### Crystals that contain bismuth: effective electron mass and minimum direct gap

For 7 crystals that contain bismuth, I calculated the effective electron mass and minimum direct gap with TASK in GPAW 26.7.0. The results are in the table below. Before these calculations, the structures were relaxed with r2SCAN.

```json
[
  {"crystal": "NaMnBi (P4/nmm)", "electron mass (mₑ)": 1.32, "minimum direct gap (eV)": 1.62},
  {"crystal": "Cs2AgBiBr6 (Fm-3m)", "electron mass (mₑ)": 0.31, "minimum direct gap (eV)": 3.28},
  {"crystal": "NaBiSe2 (R-3m)", "electron mass (mₑ)": 0.25, "minimum direct gap (eV)": 2.28},
  {"crystal": "CsBiTe2 (R-3m)", "electron mass (mₑ)": 0.22, "minimum direct gap (eV)": 2.15},
  {"crystal": "TaRuBi (half-Heusler)", "electron mass (mₑ)": 0.21, "minimum direct gap (eV)": 1.39},
  {"crystal": "TlBiSe2 (R-3m)", "electron mass (mₑ)": 0.18, "minimum direct gap (eV)": 1.05},
  {"crystal": "SrAl2Bi2 (P6_3/mmc)", "electron mass (mₑ)": 0.06, "minimum direct gap (eV)": 0.49}
]
```

- The effective electron mass is largest for NaMnBi and smallest for SrAl2Bi2, at 1.32 mₑ and 0.06 mₑ.
- There is a general tendency for the effective electron mass to be larger where the minimum direct gap is larger.
- This does not hold for NaBiSe2 and NaMnBi. The minimum direct gap of NaBiSe2 is larger, at 2.28 eV against 1.62 eV, but its effective electron mass is smaller, at 0.25 mₑ against 1.32 mₑ.